Density and minimum optical phonon frequency of crystals of four elements

The table lists the density and minimum optical phonon frequency of 13 crystals of four elements. All values were calculated with SevenNet-l3i5+D3(BJ) in SevenNet.

```
crystal              density (g/cm³)  min. optical phonon at Γ (cm⁻¹)
Mg2SiCO6 (R32)                  3.05                            171.6
YSc2TiO6 (R32)                  4.42                           -220.5
GaInSeS (Pm)                    4.78                             15.7
Zn7HgSe2S6 (Cm)                 4.97                             25.3
Mg2GeSnO6 (R3)                  5.30                            198.6
ZnCdTeSe (Pmm2)                 5.63                             39.5
Sc2HfGeO7 (Cmc2_1)              5.78                            -81.0
Sc3AlIn2N6 (Cm)                 5.79                            100.7
Cr2CuAgO4 (C2/m)                6.01                             74.3
Li2MgTa2O7 (I4/mmm)             6.12                           -238.8
ScGaIn2O6 (R3)                  6.15                            132.9
SrCaHf2O6 (Imm2)                7.27                             51.6
MgHf2ZnO6 (Pmc2_1)              8.02                            -44.0
```

No clear trend links the densities to the minimum optical phonon frequencies in these data. The 3 crystals that contain hafnium have a mean density of 7.02 g/cm³. For the others, the mean is 5.22 g/cm³.

Read a negative frequency in the table as an imaginary one. Its presence means this form of the structure is not stable.